### Computed Poisson's ratio and minimum direct gap for crystals that contain phosphorus

This table lists the Poisson's ratio and minimum direct gap of 10 crystals that contain phosphorus, calculated with PBEsol in the unnamed plane-wave code.

```
crystal	structure	Poisson's ratio	minimum direct gap (eV)
Al2B4Sb2As3P	Cm	0.22	0.5
Ba3Na3BiP2	P-6	0.24	0.5
Ga7As6P	R3	0.24	0.6
AlGa4InP6	R3	0.26	1.2
Al2GaAs2P	P3m1	0.26	1.3
Ga2InP3	P6_3mc	0.26	0.9
Al3GaInP5	R3m	0.27	1.3
ZrTiCo2P2	P-4m2	0.28	1.5
Al2In2As3P	Pm	0.28	0.8
Al5InP6	P31m	0.29	2.1
```

The Poisson's ratio and the minimum direct gap mostly move together, so a higher Poisson's ratio usually means a larger minimum direct gap. Compare Al2In2As3P with Al2GaAs2P. Although the Poisson's ratio of Al2In2As3P is higher (0.28 against 0.26), its minimum direct gap is smaller, at 0.8 eV against 1.3 eV. The Poisson's ratio ranges from 0.22 for Al2B4Sb2As3P up to 0.29 for Al5InP6. On average, the Poisson's ratio is 0.27 for the 5 crystals that contain indium and 0.25 for the rest.